# Crystals that contain bismuth compared by Debye temperature, shear modulus and effective hole mass

This table gives calculated values of the Debye temperature, shear modulus and effective hole mass for 6 crystals that contain bismuth, obtained with PBEsol in SIESTA 5.4.2. No calculation is involved in the mean atomic mass, which follows from the composition given by the formula.

| crystal | structure | mean atomic mass (u) | elastic Debye temperature (K) | shear modulus (GPa) | hole mass (mₑ) |
|---|---|---|---|---|---|
| Li4Mg4BiAs3 | P-43m | 47 | 355.7 | 32.63 | 0.216 |
| CaMg2Bi2 | P-3m1 | 101 | 222.0 | 24.54 | 0.095 |
| Li4Mg4Bi3As | P-43m | 69 | 263.5 | 25.22 | 0.118 |
| Li9BiSb2 | Immm | 43 | 325.7 | 27.00 | 0.250 |
| CaLiBi | half-Heusler | 85 | 181.7 | 13.52 | 1.096 |
| GaBiO3 | P6_3/mmc | 65 | 323.9 | 42.15 | 1.262 |

No crystal in the table exceeds the shear modulus of GaBiO3, which is 42.15 GPa, and none falls below that of CaLiBi, which is 13.52 GPa. As a rule, a higher shear modulus goes with a higher Debye temperature, though not in every case. Compare GaBiO3 (shear modulus 42.15 GPa, Debye temperature 323.9 K) with Li4Mg4BiAs3 (shear modulus 32.63 GPa, Debye temperature 355.7 K). The shear modulus is higher for GaBiO3, but the Debye temperature is lower, contrary to the tendency.